## Notes on density and effective electron mass in crystals that contain oxygen

Table of density and effective electron mass, calculated with PBEsol in GPAW, covering 17 crystals that contain oxygen. Mean atomic mass comes straight from the formula, not from the calculations.

| crystal | density (g/cm³) | mean atomic mass (u) | electron mass (mₑ) |
|---|---|---|---|
| SO2 (P4_12_12) | 1.74 | 21.35 | 5.49 |
| TiSiO4 (P6_3) | 1.86 | 23.32 | 2.76 |
| TiO2 (P2_1/c) | 4.61 | 26.62 | 1.80 |
| ScTaO4 (Pc) | 7.48 | 48.32 | 1.23 |
| ZrTiO4 (Pmn2_1) | 3.00 | 33.85 | 0.93 |
| GeCN2O (Cc) | 4.39 | 25.73 | 0.76 |
| RbBrO3 (R3m) | 3.99 | 42.67 | 0.72 |
| Sr3HfTi2O9 (P-3m1) | 6.02 | 45.41 | 0.59 |
| GeCO4 (F-43m) | 2.70 | 24.77 | 0.56 |
| InTlB2O6 (R-3) | 6.62 | 43.68 | 0.44 |
| Mg4ZrSnO8 (P2/m) | 4.58 | 31.08 | 0.41 |
| GeO2 (Fddd) | 3.42 | 34.88 | 0.39 |
| KSn2BiO6 (P4/mmm) | 7.29 | 58.15 | 0.35 |
| ZnSiO3 (Imm2) | 5.34 | 28.29 | 0.33 |
| GePbO2 (Cmc2_1) | 8.13 | 77.96 | 0.30 |
| AlBiO3 (cubic perovskite) | 8.86 | 56.79 | 0.19 |
| SnO2 (Pa-3) | 7.53 | 50.24 | 0.13 |

There is a general tendency here for a higher mean atomic mass to go with a higher density. The trend fails for RbBrO3 and ZnSiO3. Although the mean atomic mass of RbBrO3 is higher (42.67 u, against 28.29 u), its density is lower, at 3.99 g/cm³ against 5.34 g/cm³. Although its atoms are heavier, RbBrO3 is less dense than ZnSiO3 because its volume per atom is larger, 17.8 Å³ compared with 8.8 Å³. The same happens with GeO2 against TiO2. GeO2 shows the higher mean atomic mass, 34.88 u to 26.62 u, while its density of 3.42 g/cm³ is lower than the 4.61 g/cm³ of TiO2. Volume per atom: 16.9 Å³ for GeO2, 9.6 Å³ for TiO2. The extra room taken by each atom in GeO2 outweighs their greater mass, which makes it the less dense crystal. AlBiO3 has the highest density, at 8.86 g/cm³. SO2 has the lowest, at 1.74 g/cm³.